This table collects the minimum direct gap, ionisation energy and electron affinity of 7 films with (10-10) faces. The values come from HSE06@PBE calculations carried out in GPAW 26.7.0. The crystal structures were relaxed beforehand with LDA.

\begin{tabular}{lrrrrr}
\hline
crystal & crystal structure & film & minimum direct gap (eV) & ionisation energy (eV) & electron affinity (eV) \\
\hline
Al2GaInO6(10-10) & P-3m1 & 10.9 Å & 3.403 & 7.10 & 3.721 \\
MgS(10-10) & P6\_3mc & 10.3 Å & 3.682 & 6.80 & 3.192 \\
AlN(10-10) & wurtzite & 8.0 Å & 3.938 & 6.51 & 2.652 \\
ZnS(10-10) & P6\_3mc & 7.5 Å & 2.197 & 5.80 & 3.603 \\
GaAs(10-10) & wurtzite & 3.4 Å & 2.660 & 5.66 & 3.134 \\
CdTe(10-10) & wurtzite & 7.9 Å & 2.148 & 5.62 & 3.468 \\
SiC(10-10) & wurtzite & 10.6 Å, H-capped & 4.115 & 5.57 & 1.874 \\
\hline
\end{tabular}

The minimum direct gap and the electron affinity broadly move in opposite directions across the table. Compare Al2GaInO6(10-10) and CdTe(10-10). The minimum direct gap is larger for Al2GaInO6(10-10) (3.403 eV) than for CdTe(10-10) (2.148 eV), while the electron affinity is larger for Al2GaInO6(10-10) (3.721 eV) than for CdTe(10-10) (3.468 eV). Of all entries, SiC(10-10) has the largest minimum direct gap, at 4.115 eV. CdTe(10-10) has the smallest, at 2.148 eV.